# Volumes per atom of crystals that contain fluorine

For this exercise we computed the volumes per atom of 20 crystals that contain fluorine with PBE+D3(BJ), using SIESTA, and collected the results in the following table. The mean atomic mass in the table is not a result of the calculations, since it follows directly from the chemical formula.

| crystal | mean atomic mass (u) | volume per atom (Å³) |
|---|---|---|
| K4I3F (Pm-3m) | 70 | 39.3 |
| K2IF (P4/mmm) | 56 | 34.6 |
| Cs2CdCl3F (I4mm) | 72 | 31.4 |
| Cs2CdCl2F2 (I4/mmm) | 70 | 29.1 |
| BaIF (P4/nmm) | 94 | 28.8 |
| BaCuTeF (P4/nmm) | 87 | 22.5 |
| KAgSnF6 (F-43m) | 42 | 19.3 |
| KF (rock salt) | 29 | 19.1 |
| BaCaF4 (R-3m) | 42 | 16.9 |
| K2MgH2F2 (I4/mmm) | 20 | 15.7 |
| PbF4 (I4/mmm) | 57 | 14.8 |
| CaF2 (P4/mmm) | 26 | 13.6 |
| SnF4 (I4/mmm) | 39 | 13.5 |
| CaAlF5 (C2/c) | 23 | 13.5 |
| Ca2ZnF6 (Immm) | 29 | 12.7 |
| Na2CuF4 (P2_1/c) | 27 | 12.4 |
| ZnF2 (Pbcn) | 34 | 11.8 |
| Li2SnF6 (P-31m) | 27 | 10.9 |
| LiGaF4 (R-3m) | 25 | 10.3 |
| Li2CuF4 (P2_1/c) | 22 | 9.9 |

The volume per atom ranges from 9.9 Å³ for Li2CuF4 up to 39.3 Å³ for K4I3F. Crystals with a higher mean atomic mass tend to have a larger volume per atom as well.

You can see an exception in ZnF2 and K2MgH2F2: ZnF2 has the higher mean atomic mass of the two, 34 u compared with 20 u, and still its volume per atom (11.8 Å³) is smaller than that of K2MgH2F2 (15.7 Å³). With mean atomic masses of 56 u and 57 u, K2IF and PbF4 are practically alike in this respect, but their volumes per atom of 34.6 Å³ and 14.8 Å³ are clearly apart. Averaged over the 3 crystals that contain iodine, the volume per atom comes to 34.2 Å³, compared with 16.3 Å³ for the rest of the table.